The table below lists the band gap, bulk modulus and density of 10 crystals that contain magnesium, calculated with LDA in the unnamed code.

```
crystal             band gap (eV)  bulk modulus (GPa)  density (g/cm³)
MgSiO3 (R-3)                  6.4              215.10            3.893
MgTiO3 (R-3)                  3.7              187.53            4.042
MgSnO3 (R-3)                  2.9              163.63            5.777
MgIn2O4 (spinel)              2.1              152.14            6.078
Mg4AgAu3 (Im-3m)              0.0               98.27            9.895
Mg2AgAu (P4/mmm)              0.0               92.85            8.758
Mg4Ag3Au (Im-3m)              0.0               87.70            7.621
MgAg (CsCl type)              0.0               82.04            6.482
Mg2Zn3CdSe6 (P31m)            1.3               60.24            4.861
Mg2ZnCd2HgTe6 (C2)            0.9               44.74            5.702
```

Across the table, the density tends to decrease as the band gap increases, though not in every case. Not every pair follows the trend, however. MgSnO3 has a larger band gap than Mg2Zn3CdSe6, with 2.9 eV compared with 1.3 eV, but its density of 5.777 g/cm³ is higher than the 4.861 g/cm³ of Mg2Zn3CdSe6.

At the two ends of the range in density are MgSiO3, with 3.893 g/cm³, and Mg4AgAu3, with 9.895 g/cm³. The 3 crystals that contain gold have a mean density of 8.758 g/cm³, compared with 5.262 g/cm³ for the remaining ones. Calculations with LDA commonly produce slightly reduced volumes and, as a consequence, slightly high densities.